Each row of the table is one of 12 crystals of space group Pm. The effective hole mass and volume per atom are given for each. The calculations used PBEsol and were run in VASP.

```
crystal        hole mass (mₑ)  volume per atom (Å³)
Na8Tl2Br2ClF7             0.8                  17.7
Na10In2Se7S               0.5                  25.5
Zr2TiPb3O9                0.6                  13.9
Zn4Cd4Te5Se3              0.2                  28.7
Ga3AlN4                   0.6                  11.1
Mg7ZnCd2Te10              0.3                  33.0
HfSiSn2O8                 1.7                  11.1
CaY2Te3Se                 0.3                  31.4
Al2GaInP4                 0.3                  21.5
Al2GaInSeS5               0.7                  23.3
ZrWO5                     2.0                  13.7
Zn6Cd2TeSeS6              0.3                  22.0
```

The effective hole mass and the volume per atom tend to move in opposite directions in this table. A crystal with a larger effective hole mass will most often have a smaller volume per atom. A few may break the pattern. Not every pair follows the trend. For Na8Tl2Br2ClF7 the effective hole mass is 0.8 mₑ and the volume per atom is 17.7 Å³. For Ga3AlN4 they are 0.6 mₑ and 11.1 Å³. So Na8Tl2Br2ClF7 has the larger effective hole mass, but its volume per atom is larger. In this table, 4 crystals contain tellurium. Their mean volume per atom is 28.8 Å³. The remaining crystals average 17.2 Å³.